**Ionisation energy, surface energy, electron affinity and band gap of films with (10-10) faces that contain selenium**

The following table contains calculated ionisation energy, surface energy, electron affinity and band gap for 9 films with (10-10) faces that contain selenium. The calculations used r2SCAN as implemented in VASP.

| crystal | crystal structure | film | ionisation energy (eV) | surface energy (J/m²) | electron affinity (eV) | band gap (eV) |
|---|---|---|---|---|---|---|
| ZnPbSeS(10-10) | P6_3mc | 10.2 Å | 5.442 | 0.212 | 4.0 | 1.4 |
| Zn2CdHg3Se3S3(10-10) | P31m | 6.2 Å | 6.185 | 0.279 | 4.1 | 2.1 |
| CdPbSeS(10-10) | P6_3mc | 3.6 Å | 5.284 | 0.294 | 3.6 | 1.7 |
| CdSe(10-10) | wurtzite | 7.6 Å | 5.964 | 0.316 | 4.2 | 1.7 |
| Pb6Te5Se(10-10) | P-3m1 | 11.7 Å | 4.771 | 0.372 | 4.0 | 0.7 |
| ZnSe(10-10) | wurtzite | 13.8 Å | 5.934 | 0.382 | 3.8 | 2.2 |
| MgZnSe2(10-10) | R-3m | 4.4 Å | 4.568 | 0.413 | 4.3 | 0.3 |
| Cd2SeS(10-10) | P6_3mc | 11.0 Å | 5.829 | 0.447 | 4.6 | 1.2 |
| Mg3Se2S(10-10) | P-3m1 | 6.6 Å | 4.421 | 1.063 | 3.2 | 1.2 |

The ionisation energy is highest for Zn2CdHg3Se3S3(10-10), at 6.185 eV, and lowest for Mg3Se2S(10-10), at 4.421 eV. Crystals with a larger band gap generally have a higher ionisation energy as well. Although CdPbSeS(10-10) has a larger band gap than Cd2SeS(10-10) (1.7 eV and 1.2 eV), its ionisation energy of 5.284 eV is lower than the 5.829 eV of Cd2SeS(10-10).